**Computed ionisation energy and band gap for films that contain gallium**

Using VASP at the HSE06 level, we obtained the ionisation energy and band gap of 7 films that contain gallium, as listed below. Prior to these calculations, all structures were relaxed with PBEsol.

| crystal | crystal structure | film | ionisation energy (eV) | band gap (eV) |
|---|---|---|---|---|
| Al5Ga2N7(110) | – | 11 Å, Ga at the surface | 6.81 | 3.7 |
| Al2Ga2InP5(100) | I-4m2 | 5.9 Å | 5.69 | 0.8 |
| GaAs(110) | zinc blende | 6.0 Å | 5.39 | 0.8 |
| GaAlAs2(11-20) | P3m1 | 4.0 Å | 6.09 | 2.6 |
| LiGaO2(100) | Pna2_1 | 10.8 Å | 6.79 | 3.6 |
| AlGaInSb3(11-20) | P3m1 | 6.7 Å | 5.09 | 0.6 |
| Ga5Sb3AsN(100) | – | 8 Å, N at the surface | 5.11 | 1.4 |

Among the crystals listed, the largest band gap is found for Al5Ga2N7(110), at 3.7 eV, while AlGaInSb3(11-20) has the smallest, at 0.6 eV. A higher ionisation energy is, for most entries, accompanied by a larger band gap. Exceptions do occur. Al2Ga2InP5(100) has a higher ionisation energy than Ga5Sb3AsN(100) (5.69 eV against 5.11 eV), yet its band gap is smaller (0.8 eV against 1.4 eV).